# Films with (110) faces: surface energy, electron affinity, ionisation energy and band gap

Calculated values of surface energy, electron affinity, ionisation energy and band gap are tabulated for 13 films with (110) faces. The method is PBE and the program CP2K 2026.2.

| crystal | crystal structure | film | surface energy (J/m²) | electron affinity (eV) | ionisation energy (eV) | band gap (eV) |
|---|---|---|---|---|---|---|
| In2Ge2O7(110) | C2/m | 16.0 Å | 0.77 | 5.958 | 7.345 | 1.39 |
| Cs2PbCl6(110) | Fm-3m | 7.7 Å | 0.09 | 5.804 | 7.245 | 1.44 |
| NbCrO4(110) | I4_1md | 7.0 Å | 0.95 | 5.392 | 6.285 | 0.89 |
| Mg2As2O7(110) | C2/m | 5.2 Å | 0.62 | 4.705 | 7.680 | 2.97 |
| GaCuSe2(110) | I-42d | 6.0 Å | 0.30 | 4.580 | 5.347 | 0.77 |
| TaAlO4(110) | I4_1md | 6.9 Å | 1.07 | 4.508 | 7.961 | 3.45 |
| GaP(110) | zinc blende | 9.7 Å | 0.77 | 4.263 | 5.326 | 1.06 |
| InSb(110) | zinc blende | 9.4 Å | 0.34 | 3.800 | 4.522 | 0.72 |
| YScN2(110) | P4/mmm | 7.1 Å | 0.95 | 2.962 | 3.131 | 0.17 |
| ScN(110) | rock salt | 6.4 Å | 2.49 | 2.548 | 3.528 | 0.98 |
| LaH3(110) | Fm-3m | 7.9 Å | 0.62 | 2.173 | 3.087 | 0.91 |
| Y2Si2O7(110) | C2/m | 16.3 Å | 0.93 | 2.118 | 6.400 | 4.28 |
| CaO(110) | rock salt | 6.8 Å | 1.47 | 1.348 | 3.684 | 2.34 |

Of all the entries, In2Ge2O7(110) has the largest electron affinity, at 5.958 eV. The smallest is that of CaO(110), at 1.348 eV. On the whole, the electron affinity is larger where the ionisation energy is higher.

Y2Si2O7(110) and InSb(110) go against this: Y2Si2O7(110) has the higher ionisation energy (6.400 eV against 4.522 eV), yet its electron affinity is smaller (2.118 eV against 3.800 eV). NbCrO4(110) and Y2Si2O7(110) have nearly the same ionisation energy (6.285 eV and 6.400 eV) but clearly different electron affinities (5.392 eV and 2.118 eV).